The table below has 7 crystals of space group Fd-3m in it. The columns are minimum optical phonon frequency and shear modulus. None of it is measured. It all comes from r2SCAN runs in VASP 6.6.1.

| crystal | min. optical phonon at Γ (cm⁻¹) | shear modulus (GPa) |
|---|---|---|
| NbW | 171 | 73 |
| TaW | 165 | 78 |
| Nb | 125 | 49 |
| ZrS2 | 60 | 30 |
| HfS2 | 52 | 33 |
| TiS2 | 31 | 34 |
| Co | −46 | 89 |

Sort by the shear modulus and look at the minimum optical phonon frequency. It jumps around. No clear relation. Follow one element down its group: TiS2 34 GPa, ZrS2 30 GPa, HfS2 33 GPa. The shear modulus neither rises nor falls the whole way. Split the table. The 3 crystals that contain sulfur have a mean shear modulus of 32 GPa. The others have 72 GPa.

The table lists phonon frequencies. A negative number in it is really an imaginary frequency. And an imaginary frequency means the structure isn't stable in this form.